## Films with (0001) faces: density of states near the Fermi level and surface energy

The following table contains density of states near the Fermi level and surface energy for 11 films with (0001) faces. The values were calculated with GPAW 26.7.0 at the PBEsol level.

| crystal | crystal structure | film | DOS within 0.2 eV of the Fermi level (states/eV per atom) | surface energy (J/m²) |
|---|---|---|---|---|
| Co(0001) | hcp | 6.0 Å | 1.2 | 3.37 |
| Ir3W(0001) | P6_3/mmc | 4.4 Å | 1.2 | 2.90 |
| Ti(0001) | P6/mmm | 7.5 Å | 1.5 | 2.68 |
| Fe3Ni2(0001) | R-3m | 12.1 Å | 1.3 | 2.60 |
| Rh3Si2(0001) | P-3m1 | 5.0 Å | 0.6 | 1.86 |
| Ni3S2(0001) | R32 | 11.7 Å | 0.8 | 1.54 |
| Y(0001) | hcp | 8.4 Å | 2.2 | 1.09 |
| Ag(0001) | hcp | 9.5 Å | 0.3 | 1.03 |
| CdAg3(0001) | P6_3/mmc | 9.5 Å | 0.4 | 0.97 |
| HfCu2P2(0001) | P-3m1 | 12.2 Å | 0.2 | 0.77 |
| InAu3O2(0001) | R-3m | 10.1 Å | 0.0 | 0.17 |

The highest surface energy in the table is found for Co(0001) (3.37 J/m²), the lowest for InAu3O2(0001) (0.17 J/m²). Where the surface energy is higher, the density of states near the Fermi level is, as a rule, higher too. This tendency is not followed by Co(0001) and Y(0001). Although Co(0001) has the higher surface energy (3.37 J/m² against 1.09 J/m²), its density of states near the Fermi level is lower (1.2 states/eV per atom against 2.2 states/eV per atom).